## Bulk modulus, mean nearest-neighbour distance and band gap of crystals of space group P-1

We calculated the bulk modulus, mean nearest-neighbour distance and band gap of 6 crystals of space group P-1 with r2SCAN. The calculations used the unnamed code. The table gives the results.

| crystal | bulk modulus (GPa) | mean nearest-neighbour distance (Å) | band gap (eV) |
|---|---|---|---|
| ZrGe2SnO8 | 249.0 | 1.91 | 3.37 |
| Ba2NaCu2AgO4 | 46.0 | 2.04 | 1.99 |
| Sr3Cu2PbO6 | 107.4 | 2.14 | 0.00 |
| ZrHfSi4 | 132.0 | 2.56 | 0.00 |
| TaNbW2Si8 | 207.9 | 2.63 | 0.00 |
| ZrHfPb4 | 78.7 | 3.08 | 0.00 |

In most cases, a larger mean nearest-neighbour distance goes with a smaller band gap. The mean nearest-neighbour distance ranges from 1.91 Å for ZrGe2SnO8 to 3.08 Å for ZrHfPb4.